**Computed ionisation energy, minimum direct gap and electron affinity in films that contain nitrogen**

This table holds 14 films that contain nitrogen. The ionisation energy, minimum direct gap and electron affinity shown for each were calculated with PBE in GPAW 26.7.0. The crystal structures come from an earlier relaxation with PBEsol.

```json
[
  {"crystal": "GaNO4(100)", "crystal structure": "I-4", "film": "9.1 Å", "ionisation energy (eV)": 7.41, "minimum direct gap (eV)": 3.310, "electron affinity (eV)": 4.268},
  {"crystal": "BN(10-10)", "crystal structure": "wurtzite", "film": "8.8 Å", "ionisation energy (eV)": 6.34, "minimum direct gap (eV)": 4.657, "electron affinity (eV)": 2.584},
  {"crystal": "Si2GeN4(010)", "crystal structure": "P2_1/m", "film": "6.0 Å", "ionisation energy (eV)": 6.17, "minimum direct gap (eV)": 1.691, "electron affinity (eV)": 4.479},
  {"crystal": "GaN(110)", "crystal structure": "zinc blende", "film": "9.5 Å", "ionisation energy (eV)": 5.81, "minimum direct gap (eV)": 1.757, "electron affinity (eV)": 4.121},
  {"crystal": "AlN(10-10)", "crystal structure": "wurtzite", "film": "10.8 Å", "ionisation energy (eV)": 5.65, "minimum direct gap (eV)": 2.786, "electron affinity (eV)": 2.952},
  {"crystal": "Ga2PN(11-20)", "crystal structure": "P3m1", "film": "5.3 Å", "ionisation energy (eV)": 5.40, "minimum direct gap (eV)": 1.320, "electron affinity (eV)": 4.310},
  {"crystal": "AlBN2(010)", "crystal structure": "Pmc2_1", "film": "5.0 Å", "ionisation energy (eV)": 5.16, "minimum direct gap (eV)": 1.966, "electron affinity (eV)": 3.221},
  {"crystal": "Ga2InN3(10-10)", "crystal structure": "–", "film": "8 Å, In at the surface", "ionisation energy (eV)": 4.76, "minimum direct gap (eV)": 0.348, "electron affinity (eV)": 4.417},
  {"crystal": "B3PN2(11-20)", "crystal structure": "P3m1", "film": "6.9 Å", "ionisation energy (eV)": 4.70, "minimum direct gap (eV)": 0.641, "electron affinity (eV)": 4.443},
  {"crystal": "Ta3N5(001)", "crystal structure": "–", "film": "10 Å, Ta at the surface", "ionisation energy (eV)": 4.68, "minimum direct gap (eV)": 1.397, "electron affinity (eV)": 3.470},
  {"crystal": "ScGaIn2N4(010)", "crystal structure": "–", "film": "9 Å, Ga at the surface", "ionisation energy (eV)": 4.61, "minimum direct gap (eV)": 0.452, "electron affinity (eV)": 4.312},
  {"crystal": "Al4Ga3In2N9(010)", "crystal structure": "–", "film": "14 Å, In at the surface", "ionisation energy (eV)": 4.52, "minimum direct gap (eV)": 0.333, "electron affinity (eV)": 4.183},
  {"crystal": "MgTiIn2N4(11-20)", "crystal structure": "P-6m2", "film": "5.3 Å", "ionisation energy (eV)": 4.45, "minimum direct gap (eV)": 0.354, "electron affinity (eV)": 4.219},
  {"crystal": "Li3N(10-10)", "crystal structure": "P6/mmm", "film": "9.4 Å", "ionisation energy (eV)": 2.79, "minimum direct gap (eV)": 1.120, "electron affinity (eV)": 1.896}
]
```

The ionisation energy ranges from 2.79 eV for Li3N(10-10) up to 7.41 eV for GaNO4(100). I see a tendency for ionisation energy and minimum direct gap to go up together, with some exceptions. Not every pair fits. The minimum direct gap of Ga2InN3(10-10) is smaller than that of Li3N(10-10) (0.348 eV against 1.120 eV), although the ionisation energy of Ga2InN3(10-10) is higher (4.76 eV against 2.79 eV).